## Data on maximum gap near the Fermi level and change in volume per atom for point defects in crystals that contain oxygen

This table contains calculated maximum gap near the Fermi level and change in volume per atom for 8 point defects in crystals that contain oxygen. Method: r2SCAN. Program: VASP.

```
crystal	crystal structure	defect	max. gap near the Fermi level (eV)	change in volume (%)
ZrSiGeSnO8	Pm	12.5% N	1.67	1.984
LiNbO2	P6_3/mmc	25% Ti	2.03	-1.454
HfSiO4	I4_1/amd	Pb-doped, cell of 36 atoms	2.33	1.384
Al2O3	R-3c	Cl-doped, cell of 40 atoms	6.46	5.710
GdVO4	I4_1/amd	25% W	3.13	2.002
ZnAl2O4	spinel	25% Ga	3.98	1.649
WO3	ReO3 type	4.17% N	0.36	0.597
Sr2ZrSnO6	I4/m	16.7% N	3.27	2.161
```

The table shows a tendency for the change in volume per atom to be larger in crystals whose maximum gap near the Fermi level is larger. An exception is Pb-doped HfSiO4: its maximum gap near the Fermi level is larger than that of ZrSiGeSnO8 with 12.5% N (2.33 eV against 1.67 eV), but its change in volume per atom is smaller (1.384 % against 1.984 %). Across the table, the change in volume per atom ranges from -1.454 % for LiNbO2 with 25% Ti to 5.710 % for Cl-doped Al2O3.